Listed here are 9 crystals that contain iodine together with their band gap and elastic constant C44, which were obtained from PBEsol calculations in the unnamed plane-wave code.

```
crystal            band gap (eV)  C44 (GPa)
Th2SbIO2 (P4mm)             0.00      66.74
RbLuAsI (R3m)               1.93      14.88
InI (NiAs type)             0.44      14.50
BaI2 (P-62m)                2.81      13.90
CuAgI2 (P3m1)               1.02       8.49
Na6CdI8 (Fm-3m)             2.57       6.30
Cs2PtI4 (P4/mmm)            1.45       5.98
Cs4ZrHfI12 (R-3m)           1.74       5.30
Mg2AsI (P3m1)               0.76       4.81
```

Among these crystals, BaI2 has the largest band gap, 2.81 eV, and Th2SbIO2 the smallest band gap, 0.00 eV. Comparing the elastic constant C44 with the band gap across the table reveals no systematic trend.

With PBEsol, calculated band gaps are usually smaller than the measured values.